Computed volume per atom, lattice parameter b and band gap of selected crystals of space group Aem2

Listed here are the volume per atom, lattice parameter b and band gap of 7 crystals of space group Aem2, as obtained from PBEsol calculations run in Quantum ESPRESSO.

```
crystal    volume per atom (Å³)  b (Å)  band gap (eV)
GaCd2AgO4                14.749  6.832          0.000
MgGePb2N4                15.246  7.411          0.000
In2CdSe4                 28.056  8.239          0.635
SiGe5Sn2                 25.050  8.263          0.000
In2HgSe4                 28.163  8.266          0.230
CaIn2Se4                 27.897  8.561          1.319
Hg4Te2SeS                30.725  8.851          0.000
```

- The largest volume per atom in the table belongs to Hg4Te2SeS, at 30.725 Å³. The smallest belongs to GaCd2AgO4, at 14.749 Å³.
- There is a tendency for the lattice parameter b to be larger when the volume per atom is larger.
- One exception is In2CdSe4. Its volume per atom is larger than that of SiGe5Sn2 (28.056 Å³ against 25.050 Å³), and still its lattice parameter b, at 8.239 Å, is smaller than that of SiGe5Sn2, at 8.263 Å.